Defect formation energy and outward shift of the neighbours for a set of point defects in crystals that contain oxygen

The table lists the defect formation energy and outward shift of the neighbours of 18 point defects in crystals that contain oxygen, calculated with MACE-MPA-0 in MACE.

<table>
<tr><th>crystal</th><th>crystal structure</th><th>defect</th><th>defect formation energy (eV)</th><th>mean outward shift of neighbours (Å)</th></tr>
<tr><td>ScInCdO4</td><td>R3m</td><td>In vacancy, cell of 27 atoms</td><td>7.273</td><td>0.321</td></tr>
<tr><td>MgZnGe2O6</td><td>R3</td><td>Ge vacancy (site 1 of 2), cell of 39 atoms</td><td>9.774</td><td>0.244</td></tr>
<tr><td>AlPO4</td><td>I-4</td><td>Al-on-P antisite, −1% biaxial strain in the (001) plane, cell of 30 atoms</td><td>4.387</td><td>0.212</td></tr>
<tr><td>MgGeO3</td><td>R32</td><td>Ge vacancy, cell of 39 atoms</td><td>9.711</td><td>0.201</td></tr>
<tr><td>Mg5CdO6</td><td>C2/m</td><td>Cd-on-Mg antisite (site 2 of 3), cell of 36 atoms</td><td>3.766</td><td>0.124</td></tr>
<tr><td>ZrO2</td><td>C2/m</td><td>O vacancy (site 2 of 4), cell of 35 atoms</td><td>5.570</td><td>0.104</td></tr>
<tr><td>HfO2</td><td>P4_2/nmc</td><td>O vacancy, +1% biaxial strain in the (001) plane, cell of 23 atoms</td><td>0.259</td><td>0.102</td></tr>
<tr><td>GeSnO4</td><td>P2_1/c</td><td>Sn vacancy, cell of 35 atoms</td><td>10.748</td><td>0.059</td></tr>
<tr><td>Ba2MgReO6</td><td>Fm-3m</td><td>Ba vacancy, cell of 29 atoms</td><td>4.061</td><td>0.040</td></tr>
<tr><td>GaBiO3</td><td>R3c</td><td>O vacancy, cell of 29 atoms</td><td>3.841</td><td>0.036</td></tr>
<tr><td>KTaO3</td><td>cubic perovskite</td><td>K vacancy, cell of 39 atoms</td><td>3.304</td><td>0.027</td></tr>
<tr><td>SiO2</td><td>P1</td><td>Si vacancy (site 3 of 4), cell of 23 atoms</td><td>14.215</td><td>0.013</td></tr>
<tr><td>RbLaRu2O6</td><td>P4/mmm</td><td>O vacancy (site 1 of 3), cell of 29 atoms</td><td>2.674</td><td>0.010</td></tr>
<tr><td>TiO2</td><td>P6_222</td><td>O vacancy, cell of 26 atoms</td><td>5.577</td><td>−0.049</td></tr>
<tr><td>Ba4Ta2O9</td><td>P6_3/m</td><td>Ba vacancy (site 3 of 3), cell of 29 atoms</td><td>6.426</td><td>−0.057</td></tr>
<tr><td>AlGa3O6</td><td>R3</td><td>O vacancy (site 1 of 2), cell of 39 atoms</td><td>5.277</td><td>−0.069</td></tr>
<tr><td>Ba2ZnO3</td><td>C2/c</td><td>O vacancy (site 3 of 4), cell of 23 atoms</td><td>4.305</td><td>−0.253</td></tr>
<tr><td>ZrHfTiGeO8</td><td>I-4</td><td>O vacancy (next to 1 Ge), cell of 23 atoms</td><td>3.979</td><td>−0.301</td></tr>
</table>

Within this set, the outward shift of the neighbours does not follow the defect formation energy in any clear way. The defect formation energy of the Al-on-P antisite in AlPO4 (4.387 eV) is close to that of the O vacancy in Ba2ZnO3 (4.305 eV), whereas the outward shift of the neighbours differs markedly, at 0.212 Å and −0.253 Å. The largest outward shift of the neighbours in the table belongs to the In vacancy in ScInCdO4, at 0.321 Å. The smallest outward shift of the neighbours belongs to the O vacancy in ZrHfTiGeO8, at −0.301 Å. The defects considered are neutral. Their energies are given relative to the pure elements as the source and sink of atoms.